### A table of elastic constant C13, mean nearest-neighbour distance and longitudinal speed of sound for crystals that contain aluminium

We calculated the elastic constant C13, mean nearest-neighbour distance and longitudinal speed of sound of 10 crystals that contain aluminium with MACE-MPA-0, using MACE 0.3.16, and list them in the table.

| crystal | structure | C13 (GPa) | mean nearest-neighbour distance (Å) | longitudinal speed of sound (km/s) |
|---|---|---|---|---|
| AlAgSnTe4 | I-4 | 21.4 | 2.7054 | 2.8 |
| Al6InSb5P2 | R3m | 37.6 | 2.5738 | 4.7 |
| Al3GaS6 | R3 | 53.4 | 2.3936 | 6.8 |
| Al4B4As3P5 | P3m1 | 63.1 | 2.1695 | 6.8 |
| HfAl2SnO6 | R3 | 77.8 | 1.9799 | 6.1 |
| Hf5Al2C3 | R-3m | 90.9 | 2.4083 | 5.5 |
| ScAlIn2N4 | I-4 | 102.9 | 2.0113 | 6.1 |
| Y2ScAlO6 | P-6m2 | 117.4 | 2.0268 | 7.3 |
| YSc2AlN4 | P4/mmm | 119.1 | 2.1165 | 8.7 |
| TiAl3O6 | R3 | 119.2 | 1.8852 | 9.4 |

- On the whole, the elastic constant C13 is lower where the mean nearest-neighbour distance is larger, although the rule is not strict.
- Not every pair fits, however. Compared with HfAl2SnO6, YSc2AlN4 has the larger mean nearest-neighbour distance, 2.1165 Å against 1.9799 Å, and still its elastic constant C13 of 119.1 GPa is higher than the 77.8 GPa of HfAl2SnO6.
- The mean nearest-neighbour distance ranges from 1.8852 Å for TiAl3O6 up to 2.7054 Å for AlAgSnTe4.

It should be kept in mind that such calculations do not establish that all of these crystals can be prepared, since some of them exist only on paper.